Here are 14 crystals of space group P3m1. For each one the table gives the longitudinal speed of sound, maximum zone-centre phonon frequency without LO shift and elastic constant C11. These are calculated values, from PET-MAD-S 1.6 runs in UPET 0.3.1. Not all of these crystals are known to be makeable. Some exist only on paper, and these calculations do not settle the matter.

```
crystal      longitudinal speed of sound (km/s)  max. phonon at Γ, no LO shift (cm⁻¹)  C11 (GPa)
Al2Ga4As3N3                                 5.9                                752.78        169
HfTi2CN2                                    7.5                                629.92        464
Sc3AlIn2N6                                  6.8                                732.14        227
Ga3SbAs2                                    4.5                                259.88        111
CuAg2Sn                                     3.4                                191.81        101
Si4GeSn                                     5.9                                482.97        133
Al6SbAs3N2                                  5.6                                726.27        107
GaB2P3                                      8.5                                757.85        248
Ga4Sb2AsP                                   4.5                                352.34        107
HfTiAsC                                     5.4                                557.71        245
Y3Sc2InN6                                   7.4                                604.55        326
InCuTe2                                     3.4                                194.92         72
Zr3WMo2N6                                   7.1                                534.56        389
Ta2Nb3VN6                                   7.5                                803.75        553
```

A near match in longitudinal speed of sound (7.4 km/s for Y3Sc2InN6, 7.5 km/s for Ta2Nb3VN6) does not mean a near match in elastic constant C11. Here it is 326 GPa against 553 GPa. Compare the longitudinal speed of sound with the elastic constant C11. In most cases the crystal whose longitudinal speed of sound is higher also has the higher elastic constant C11. Si4GeSn and HfTiAsC break the pattern. With 5.9 km/s against 5.4 km/s, Si4GeSn has the higher longitudinal speed of sound. Its elastic constant C11 of 133 GPa is lower than the 245 GPa of HfTiAsC. Take the averages. The 7 crystals that contain nitrogen come to 6.8 km/s in longitudinal speed of sound, and the rest to 5.1 km/s.